**The ionisation energy, surface energy, mean nearest-neighbour distance and electron affinity of films that contain gallium**

Below are calculated values for 10 films that contain gallium. The table gives the ionisation energy, surface energy, mean nearest-neighbour distance and electron affinity, computed with r2SCAN in VASP.

```
crystal	crystal structure	film	ionisation energy (eV)	surface energy (J/m²)	mean nearest-neighbour distance (Å)	electron affinity (eV)
Ga6SbAs5(10-10)	P31m	18.2 Å	4.976	0.617	2.46	3.911
AgGaS2(110)	I-42d	12.0 Å	6.224	0.452	2.31	4.163
AlGaAsP(11-20)	P3m1	5.9 Å	5.740	0.830	2.36	4.424
GaAlN2(100)	Pca2_1	13.6 Å	5.836	2.157	1.86	3.212
Al2GaAs2P(010)	Imm2	5.9 Å	5.622	0.949	2.39	4.837
AlGa2In2P5(11-20)	R3m	6.0 Å	5.630	0.844	2.39	4.774
Ga2BAs3(11-20)	P3m1	7.7 Å	5.216	0.551	2.24	4.204
AlGaInAs3(010)	Imm2	10.3 Å	5.213	0.706	2.48	4.152
GaIn2AsP2(010)	Imm2	6.1 Å	5.086	0.802	2.46	4.302
GaCuSe2(110)	I-42d	3.9 Å	5.782	0.358	2.34	3.476
```

As a tendency, the mean nearest-neighbour distance is smaller in crystals whose ionisation energy is higher. AlGaAsP(11-20) and Ga2BAs3(11-20) go against this. AlGaAsP(11-20) has a higher ionisation energy (5.740 eV against 5.216 eV), yet its mean nearest-neighbour distance is larger (2.36 Å against 2.24 Å).

The highest ionisation energy belongs to AgGaS2(110), at 6.224 eV. The lowest belongs to Ga6SbAs5(10-10), at 4.976 eV. The 6 crystals that contain arsenic have a mean ionisation energy of 5.309 eV. The others have a mean of 5.868 eV.